Listed below are 6 sheets that contain selenium. Their ionisation energy, electron affinity and band gap were calculated in VASP 6.6.1 with r2SCAN+rVV10. Prior structure relaxation: PBEsol.

| crystal | ionisation energy (eV) | electron affinity (eV) | band gap (eV) |
|---|---|---|---|
| SnSe | 4.2 | 3.31 | 0.9 |
| GaSe | 6.1 | 3.53 | 2.6 |
| CdSe | 5.3 | 4.55 | 0.7 |
| HfSe2 | 5.8 | 4.96 | 0.8 |
| ZrSe2 | 5.9 | 5.18 | 0.7 |
| GeSeS | 5.9 | 5.66 | 0.2 |

On the whole, the larger the electron affinity, the smaller the band gap. Against the trend, GaSe has a larger electron affinity than SnSe, 3.53 eV against 3.31 eV, while its band gap of 2.6 eV is larger than the 0.9 eV of SnSe. GaSe tops the table in band gap with 2.6 eV, and GeSeS comes last with 0.2 eV.